Here 16 crystals that contain nitrogen are listed with band gaps. These values were calculated in Quantum ESPRESSO with vdW-DF-cx. These calculations start from structures relaxed with PBEsol. The mean atomic mass is taken from the formula, not from the calculations.

```
crystal        structure  mean atomic mass (u)  band gap (eV)
MoN             P6_3/mmc                  55.0          0.000
Ta3NbV2N6           P321                  68.5          0.000
TaNbN2              P321                  75.5          0.000
MoN               P6_3mc                  55.0          0.000
In3Au3Bi2N2         P4mm                 138.1          0.000
InN          zinc blende                  64.4          0.000
TaVN2               P321                  65.0          0.000
YSc2AlN4              Cm                  32.7          0.370
Sc2AlInN4             Cm                  36.0          1.318
Al3Ga3In2N8           Pm                  39.5          1.421
ScGa2InN4          P-42m                  44.4          1.755
Ge3N4             P6_3/m                  39.1          2.081
AlGa5N6             P3m1                  38.3          2.148
Al2GaBN4            Pmm2                  23.8          2.719
Mg3Zn3W2N8            Pm                  46.8          2.995
Si3N4             P6_3/m                  20.0          4.283
```

Crystals with a higher mean atomic mass mostly have a smaller band gap. The rule has exceptions. Compare Mg3Zn3W2N8 with YSc2AlN4. The mean atomic mass of Mg3Zn3W2N8 is higher: 46.8 u against 32.7 u. The band gap of Mg3Zn3W2N8 is larger: 2.995 eV against 0.370 eV. The mean band gap is 0.000 eV for crystals that contain tantalum. There are 3 of them. The remaining crystals average 1.468 eV.